## Computed band gaps for crystals that contain zinc

Using PBEsol in VASP 6.6.1, we calculated the band gaps of 9 crystals that contain zinc, and the results are collected in the table below. The crystal structures had already been relaxed with LDA before these calculations were made. The mean atomic mass needs no calculation of this kind, as it follows from the formula alone.

| crystal | structure | mean atomic mass (u) | band gap (eV) |
|---|---|---|---|
| InGaZnO4 | R3m | 44.85 | 1.29 |
| ZnHgPd6 | P-6m2 | 113.06 | 0.00 |
| Zn2AsBr | R3m | 71.40 | 0.00 |
| ZnPd3 | P6_3/mmc | 96.16 | 0.00 |
| Zn3SeS2 | Cc | 56.54 | 1.94 |
| ZnS | P6_3mc | 48.72 | 2.26 |
| Zn3Cd2Se2S3 | R3m | 67.51 | 0.80 |
| La2ZnGaAg4 | R-3m | 105.55 | 0.00 |
| Zn2GeSnO6 | R3 | 41.81 | 2.04 |

Averaged over the 3 crystals that contain sulfur, the band gap is 1.67 eV. For the others, it is 0.56 eV. On the whole, crystals with a higher mean atomic mass have a smaller band gap, though the rule is not strict. The comparison of Zn3SeS2 with InGaZnO4 goes against the trend. With 56.54 u to 44.85 u, Zn3SeS2 has the higher mean atomic mass, but with 1.94 eV to 1.29 eV, its band gap is the larger of the two.

These results do not reveal whether each crystal can be produced in practice. A few of them exist only on paper.